We calculated the density, volume per atom and formation energy of 9 crystals of the Cu3Au type with PET-OMat-S. The calculations were run in UPET 0.3.1. The results are in the table.

| crystal | density (g/cm³) | volume per atom (Å³) | formation energy (eV/atom) |
|---|---|---|---|
| Ca3Ag | 2.896 | 32.7 | −0.062 |
| Ga3Pb | 7.547 | 22.9 | 0.104 |
| Ac3La | 7.925 | 43.0 | 0.009 |
| Ga3Rh | 8.398 | 15.4 | −0.157 |
| Cd3Ni | 9.030 | 18.2 | 0.071 |
| InNi3 | 9.291 | 13.0 | −0.050 |
| Co3Ag | 9.383 | 12.6 | 0.349 |
| Rh3Ru | 12.188 | 14.0 | 0.038 |
| CuPt3 | 18.286 | 14.7 | −0.114 |

In most cases, a higher density goes with a smaller volume per atom. There may be exceptions. Compare CuPt3 with InNi3. The density is higher for CuPt3 (18.286 g/cm³) than for InNi3 (9.291 g/cm³). But the volume per atom of CuPt3 (14.7 Å³) is larger than that of InNi3 (13.0 Å³). The atoms of CuPt3 take up more room than those of InNi3. Even so, CuPt3 is denser. This is because its atoms are heavier, with a mean mass of 162 u against 73 u. In the table, the volume per atom ranges from 12.6 Å³ for Co3Ag to 43.0 Å³ for Ac3La. So Ac3La has the largest volume per atom and Co3Ag the smallest volume per atom.